The table contains 12 crystals that contain selenium. For each crystal it shows the mean nearest-neighbour distance and density, calculated with SevenNet-l3i5 in SevenNet.

<table>
<tr><th>crystal</th><th>mean nearest-neighbour distance (Å)</th><th>density (g/cm³)</th></tr>
<tr><td>Ba2ZrSnSe6 (P4/mmm)</td><td>2.8459</td><td>5.23</td></tr>
<tr><td>HfSe (WC type)</td><td>2.7307</td><td>10.92</td></tr>
<tr><td>ZnCdHg4Te3Se3 (Cm)</td><td>2.7066</td><td>6.82</td></tr>
<tr><td>ZnSe (rock salt)</td><td>2.6875</td><td>6.17</td></tr>
<tr><td>Al2CdSe4 (spinel)</td><td>2.6024</td><td>4.86</td></tr>
<tr><td>MgZn4Te2Se3 (R3m)</td><td>2.5506</td><td>4.82</td></tr>
<tr><td>ZrSiSe4 (Cmmm)</td><td>2.5388</td><td>4.97</td></tr>
<tr><td>Cu2Se (antifluorite)</td><td>2.5160</td><td>6.98</td></tr>
<tr><td>GaAgSe2 (I-42d)</td><td>2.5159</td><td>5.39</td></tr>
<tr><td>Cu2GeSe3 (Cm)</td><td>2.3971</td><td>5.39</td></tr>
<tr><td>Al3GaTeSeS2 (P1)</td><td>2.3809</td><td>3.27</td></tr>
<tr><td>MnFeSeS (R3m)</td><td>2.3524</td><td>6.63</td></tr>
</table>

HfSe has the highest density, 10.92 g/cm³. Al3GaTeSeS2 has the lowest, 3.27 g/cm³. The mean nearest-neighbour distance does not follow the density in any clear way for these crystals.